## Minimum direct gap, electron affinity and ionisation energy across films with (010) faces

The table holds calculated minimum direct gap, electron affinity and ionisation energy for 12 films with (010) faces. All runs used optB88-vdW in CP2K. I used structures that had already been relaxed with PBEsol.

```json
[
  {"crystal": "PdSeS(010)", "crystal structure": "Pca2_1", "film": "5.7 Å", "minimum direct gap (eV)": 1.01, "electron affinity (eV)": 4.6, "ionisation energy (eV)": 5.42},
  {"crystal": "Ga2Se3(010)", "crystal structure": "Cc", "film": "5.8 Å", "minimum direct gap (eV)": 1.54, "electron affinity (eV)": 4.2, "ionisation energy (eV)": 5.65},
  {"crystal": "Ge2Sb2Te5(010)", "crystal structure": "Cm", "film": "12.0 Å", "minimum direct gap (eV)": 0.37, "electron affinity (eV)": 4.2, "ionisation energy (eV)": 4.53},
  {"crystal": "ZnCd2Te3(010)", "crystal structure": "Imm2", "film": "13.5 Å", "minimum direct gap (eV)": 1.41, "electron affinity (eV)": 3.8, "ionisation energy (eV)": 5.24},
  {"crystal": "LiGaS2(010)", "crystal structure": "Pna2_1", "film": "3.9 Å", "minimum direct gap (eV)": 3.10, "electron affinity (eV)": 3.7, "ionisation energy (eV)": 6.77},
  {"crystal": "HfTiO4(010)", "crystal structure": "P2_1/m", "film": "3.8 Å", "minimum direct gap (eV)": 4.13, "electron affinity (eV)": 3.7, "ionisation energy (eV)": 7.86},
  {"crystal": "YSc3InN5(010)", "crystal structure": "Imm2", "film": "6.9 Å", "minimum direct gap (eV)": 0.89, "electron affinity (eV)": 3.2, "ionisation energy (eV)": 4.00},
  {"crystal": "AlBN2(010)", "crystal structure": "Cm", "film": "6.8 Å", "minimum direct gap (eV)": 1.90, "electron affinity (eV)": 3.0, "ionisation energy (eV)": 4.84},
  {"crystal": "Y4InN5(010)", "crystal structure": "Immm", "film": "7.3 Å", "minimum direct gap (eV)": 0.98, "electron affinity (eV)": 2.9, "ionisation energy (eV)": 3.71},
  {"crystal": "KCSN(010)", "crystal structure": "–", "film": "13 Å, S at the surface", "minimum direct gap (eV)": 4.18, "electron affinity (eV)": 2.0, "ionisation energy (eV)": 6.13},
  {"crystal": "K4C4S3N4O(010)", "crystal structure": "–", "film": "13 Å, O at the surface", "minimum direct gap (eV)": 4.19, "electron affinity (eV)": 1.7, "ionisation energy (eV)": 5.86},
  {"crystal": "BaH2(010)", "crystal structure": "Pnma", "film": "6.2 Å", "minimum direct gap (eV)": 2.50, "electron affinity (eV)": 1.3, "ionisation energy (eV)": 3.83}
]
```

The minimum direct gap is largest for K4C4S3N4O(010) and smallest for Ge2Sb2Te5(010), at 4.19 eV and 0.37 eV respectively. As a rule, the ionisation energy is higher where the minimum direct gap is larger, with some exceptions. Compare BaH2(010) with PdSeS(010): BaH2(010) has the larger minimum direct gap (2.50 eV versus 1.01 eV), but an ionisation energy (3.83 eV) that is lower than that of PdSeS(010) (5.42 eV). With minimum direct gaps of 4.13 eV and 4.19 eV, HfTiO4(010) and K4C4S3N4O(010) are almost alike. Their ionisation energies, 7.86 eV and 5.86 eV, are not. For the 4 entries that contain sulfur, the mean minimum direct gap comes to 3.12 eV. For the others it is 1.71 eV.